The table lists the band gap and lattice parameter a of 7 crystals of space group P3m1 that contain chlorine. All values were calculated with r2SCAN+D3(BJ) in GPAW.

<table>
<tr><th>crystal</th><th>band gap (eV)</th><th>a (Å)</th></tr>
<tr><td>CuSbPCl</td><td>0.69</td><td>3.724</td></tr>
<tr><td>Mg2BrCl3</td><td>5.49</td><td>3.674</td></tr>
<tr><td>Ca2BrCl3</td><td>5.50</td><td>4.116</td></tr>
<tr><td>Zn2BrCl3</td><td>3.97</td><td>3.589</td></tr>
<tr><td>CuAsPCl</td><td>0.54</td><td>3.548</td></tr>
<tr><td>Zn2PCl</td><td>0.00</td><td>3.930</td></tr>
<tr><td>CuBiPCl</td><td>0.64</td><td>3.820</td></tr>
</table>

No clear tendency links the band gap to the lattice parameter a here. The lattice parameter a ranges from 3.548 Å for CuAsPCl to 4.116 Å for Ca2BrCl3. The series CuAsPCl 3.548 Å, CuSbPCl 3.724 Å, CuBiPCl 3.820 Å differs in one element only. That element moves down its group, and the lattice parameter a grows with each step.

Not every crystal listed has necessarily been made. Some exist only on paper. Calculations of this kind cannot decide the question.